## Crystals of space group Fm-3m: calculated lattice parameter a and density

In the table below are the lattice parameter a and density of 6 crystals of space group Fm-3m. These values were not taken from elsewhere but calculated by us with HSE06 in the unnamed code. The mean atomic mass in the table is not a result of the calculations but follows directly from the formula.

\begin{tabular}{lrrr}
\hline
crystal & a (Å) & density (g/cm³) & mean atomic mass (u) \\
\hline
W3Mo & 6.316 & 17.07 & 161.87 \\
VW3 & 6.228 & 16.57 & 150.62 \\
Ba2ScRuO6 & 8.111 & 6.43 & 51.67 \\
Ba2ZrSnO6 & 8.308 & 6.72 & 58.06 \\
Ba2TiSnO6 & 8.096 & 6.73 & 53.72 \\
TiW3 & 6.311 & 15.84 & 149.85 \\
\hline
\end{tabular}

In most cases, the crystals whose density is higher are those whose lattice parameter a is smaller. This tendency does not hold everywhere. W3Mo has a higher density than VW3 (17.07 g/cm³ against 16.57 g/cm³), yet its lattice parameter a of 6.316 Å is larger than the 6.228 Å of VW3. On average, the lattice parameter a is 8.172 Å among the 3 crystals that contain oxygen, compared with 6.285 Å among the rest of the table.